### Single layers: ionisation energy, mean nearest-neighbour distance, electron affinity and net spin moment per atom

The table below gives the ionisation energy, mean nearest-neighbour distance, electron affinity and net spin moment per atom of 8 single layers, calculated with rev-vdW-DF2 in VASP 6.6.1.

| crystal | ionisation energy (eV) | mean nearest-neighbour distance (Å) | electron affinity (eV) | net moment per atom (μB) |
|---|---|---|---|---|
| NiSnBr6 | 6.532 | 2.55 | 5.4 | 0.25 |
| Na2ReI6 | 6.189 | 2.84 | 5.3 | 0.33 |
| CoBr2 | 6.056 | 2.57 | 6.0 | 1.00 |
| Cu2ReBr6 | 5.760 | 2.39 | 5.4 | 0.33 |
| MnBi2S4 | 5.754 | 2.67 | 4.9 | 0.71 |
| CrAgP2Se6 | 5.596 | 2.33 | 4.7 | 0.30 |
| MoCl3 | 5.512 | 2.40 | 5.1 | 0.25 |
| FeCoP2S6 | 5.290 | 2.11 | 5.2 | 0.50 |

At 6.532 eV, the ionisation energy of NiSnBr6 is the highest in the set. At the other end is FeCoP2S6, with 5.290 eV. As a rule, the mean nearest-neighbour distance is larger where the ionisation energy is higher, though the trend is not strict. One exception is NiSnBr6. Its ionisation energy of 6.532 eV is higher than the 5.754 eV of MnBi2S4, but its mean nearest-neighbour distance, 2.55 Å, is smaller than that of MnBi2S4, 2.67 Å.